# Crystals that contain oxygen: effective electron mass, minimum direct gap and density

I calculated the effective electron mass, minimum direct gap and density of 8 crystals that contain oxygen with LDA, using SIESTA 5.4.2, and collected the results in the following table. No calculation was needed for the mean atomic mass, as it was obtained from the formula of each crystal.

| crystal | electron mass (mₑ) | minimum direct gap (eV) | density (g/cm³) | mean atomic mass (u) |
|---|---|---|---|---|
| MgZn2CdO4 (R3m) | 0.153 | 0.436 | 5.5 | 41 |
| MgZn3O4 (Cc) | 0.223 | 1.525 | 5.2 | 36 |
| Mg5HgO6 (P-6m2) | 0.253 | 0.387 | 4.8 | 35 |
| SnSiO4 (Cmmm) | 0.274 | 1.961 | 5.9 | 35 |
| BaTiO3 (R3m) | 0.711 | 2.279 | 6.3 | 47 |
| Zr3GeO8 (Amm2) | 0.738 | 2.460 | 6.2 | 40 |
| ZrHf3O8 (P-4m2) | 0.856 | 4.248 | 9.8 | 63 |
| NaNb2CuO6 (R3) | 0.988 | 0.842 | 5.5 | 37 |

I found that a higher density usually went together with a larger minimum direct gap. MgZn2CdO4 and MgZn3O4 went against this. With 5.5 g/cm³, MgZn2CdO4 had a higher density than MgZn3O4, which had 5.2 g/cm³. Even so, the minimum direct gap of MgZn2CdO4, 0.436 eV, was smaller than that of MgZn3O4, 1.525 eV.